This table contains 8 point defects in crystals that contain iron. Their change in volume per atom, distance to the site's neighbours, density of states near the Fermi level and maximum atomic spin moment were computed with PBEsol in the unnamed code.

| crystal | crystal structure | defect | change in volume (%) | mean distance to neighbours (Å) | DOS within 0.4 eV of the Fermi level (states/eV per atom) | max. spin moment of an atom (μB) |
|---|---|---|---|---|---|---|
| Mn2Fe3Ni7 | Fmmm | 14.3% Ag | 6.207 | 2.591 | 0.96 | 3.01 |
| Zr2GaFe3 | P6_3/mmc | Sn-doped, cell of 36 atoms | 1.484 | 2.583 | 0.71 | 1.52 |
| Fe2Co3Ni3 | Fmmm | 8.33% Al | 0.684 | 2.499 | 0.92 | 2.64 |
| Fe3C | Pnma | 12.5% B | 0.389 | 2.012 | 0.97 | 1.81 |
| FeCo2Si | Heusler | Cr-doped, cell of 32 atoms | 0.365 | 2.439 | 1.01 | 2.76 |
| FeCo5 | P-6m2 | 20% Ni | 0.139 | 2.454 | 1.12 | 2.16 |
| GaFe6Bi | P-6m2 | Mn-doped, cell of 24 atoms | -0.153 | 2.626 | 0.80 | 2.35 |
| RbFe2Bi2 | I4/mmm | 10% Sb | -0.511 | 2.611 | 0.53 | 2.23 |

With 2.626 Å, the distance to the site's neighbours of Mn-doped GaFe6Bi is the largest in the table. That of Fe3C with 12.5% B, 2.012 Å, is the smallest. A general tendency is observed for the density of states near the Fermi level to fall as the distance to the site's neighbours rises. The tendency is not followed by FeCo5 with 20% Ni and Fe3C with 12.5% B. Although the distance to the site's neighbours of FeCo5 with 20% Ni is larger (2.454 Å against 2.012 Å), its density of states near the Fermi level is higher than that of Fe3C with 12.5% B (1.12 states/eV per atom against 0.97 states/eV per atom).